**Table of minimum optical phonon frequency and volume per atom for crystals that contain oxygen**

The table holds calculated minimum optical phonon frequency and volume per atom. It covers 17 crystals that contain oxygen. The calculations used PET-OMat-S in UPET 0.3.1.

```
crystal,min. optical phonon at Γ (cm⁻¹),volume per atom (Å³)
AuO2 (Fd-3m),-335.5,16.924
Ca2ZrPbO6 (P4/mmm),-230.5,14.666
Li2Cr3SO8 (R-3m),-229.8,10.380
BaReO3 (P6_3/mmc),-172.2,15.433
Hf2TiVO8 (P-4m2),-141.2,10.628
Hf2WGeO8 (Pmm2),-125.6,10.900
MnPbO3 (P6_3/mmc),-99.3,13.338
Ca2VPtO6 (C2/m),-80.3,11.459
Ta2NiO6 (Cmmm),29.2,11.698
SiO2 (C222_1),46.0,15.621
La2MnAlO6 (P4/mmm),57.8,11.643
TaVAl2O8 (Cm),76.8,11.608
HfGeO4 (Pmn2_1),89.5,11.224
Mg2WGeO6 (R3),94.6,11.612
Hf3WO8 (C222),106.8,14.072
BiVO4 (P-4m2),114.5,11.354
ZrSO (P4/nmm),152.7,13.943
```

Of all entries, AuO2 has the largest volume per atom: 16.924 Å³. At the other end is Li2Cr3SO8, with 10.380 Å³. In this table the volume per atom and the minimum optical phonon frequency show no clear relation. Split the table. The 4 crystals that contain vanadium average 11.262 Å³ in volume per atom. The others average 13.189 Å³.

A frequency listed with a minus sign is imaginary. The structure with such a mode is not stable in this form.